**A survey of crystals of space group P-6m2: computed Poisson's ratio, elastic constant C12 and density**

For 10 crystals of space group P-6m2, the Poisson's ratio, elastic constant C12 and density listed in the table are results of calculations carried out with the unnamed code at the PBEsol level.

| crystal | Poisson's ratio | C12 (GPa) | density (g/cm³) |
|---|---|---|---|
| Mg2BrCl3 | 0.382 | 37.06 | 2.452 |
| BaAs | 0.298 | 41.20 | 5.061 |
| InNi6Sn | 0.329 | 138.12 | 9.770 |
| ScAl3C3 | 0.421 | 150.83 | 2.882 |
| TiNi6Si4 | 0.326 | 165.55 | 6.632 |
| HfRuWC | 0.303 | 170.46 | 14.557 |
| Cr3Ge2 | 0.336 | 174.23 | 7.422 |
| Ta2VN3 | 0.210 | 201.69 | 12.659 |
| Ta3Nb2N5 | 0.217 | 217.80 | 12.463 |
| NbRuGe | 0.320 | 228.38 | 9.777 |

The highest Poisson's ratio in the set belongs to ScAl3C3 (0.421), and the lowest to Ta2VN3 (0.210). Taken together, the entries show the density falling as the Poisson's ratio grows in most cases, so that a higher Poisson's ratio mostly goes with a lower density. A counterexample is provided by InNi6Sn, whose Poisson's ratio is higher than that of BaAs (0.329 against 0.298) while its density is higher (9.770 g/cm³ against 5.061 g/cm³). Another case runs against the tendency. Although the Poisson's ratio of HfRuWC (0.303) is higher than that of Ta3Nb2N5 (0.217), its density, at 14.557 g/cm³, is higher than the 12.463 g/cm³ found for Ta3Nb2N5. BaAs and HfRuWC have nearly the same Poisson's ratio, 0.298 and 0.303, but clearly different densities, 5.061 g/cm³ and 14.557 g/cm³.